The table below gives the density and volume per atom for 16 crystals with the hcp structure. All values were obtained from PBEsol+D3(BJ)+ATM calculations carried out in GPAW 26.7.0.

| crystal | density (g/cm³) | volume per atom (Å³) |
|---|---|---|
| Co | 9.61 | 10.18 |
| Cu | 9.51 | 11.10 |
| Ru | 12.85 | 13.06 |
| Rh | 12.71 | 13.44 |
| Zn | 7.96 | 13.64 |
| Ir | 22.98 | 13.89 |
| Pt | 21.84 | 14.83 |
| Al | 2.84 | 15.79 |
| Ti | 4.97 | 16.00 |
| Ag | 11.06 | 16.19 |
| Au | 19.38 | 16.88 |
| Ta | 16.99 | 17.69 |
| Zr | 7.01 | 21.60 |
| In | 7.76 | 24.56 |
| Sb | 8.12 | 24.89 |
| Pb | 12.17 | 28.27 |

The largest volume per atom in the table belongs to Pb (28.27 Å³) and the smallest volume per atom to Co (10.18 Å³). The volume per atom does not follow the density in any clear way across the table. The density follows from the mean atomic mass divided by the volume per atom. With the mass in u and the volume in Å³, multiplying by 1.6605 gives the density in g/cm³.